### The band gaps of crystals of space group R32

For 9 crystals of space group R32, the band gaps were calculated with RPBE using SIESTA, and the results are collected in the following table. Structural relaxation had been carried out with PBEsol before the properties were calculated. Of the quantities in the table, the mean atomic mass is the one that follows from the formula rather than from a calculation.

```
crystal    band gap (eV)  mean atomic mass (u)
BaNbAl2O6            0.0                 38.02
CuSnO3               0.0                 46.05
BaAl2RuO6            0.0                 38.84
LiAgBi2O6            0.0                 62.88
ZnSnO3               1.4                 46.42
BaTiAl2O6            1.6                 33.52
GaInO3               1.8                 46.51
BaZrAl2O6            3.1                 37.85
BaHfAl2O6            3.3                 46.58
```

- Comparing the mean atomic mass with the band gap across the table reveals no clear trend.
- ZnSnO3 and BaHfAl2O6 have almost the same mean atomic mass, 46.42 u and 46.58 u, yet their values of the band gap differ clearly, at 1.4 eV and 3.3 eV.
- A steady rise of the band gap is seen in BaTiAl2O6 1.6 eV, BaZrAl2O6 3.1 eV, BaHfAl2O6 3.3 eV, a series whose members differ only in one element taken from successive rows of the same group.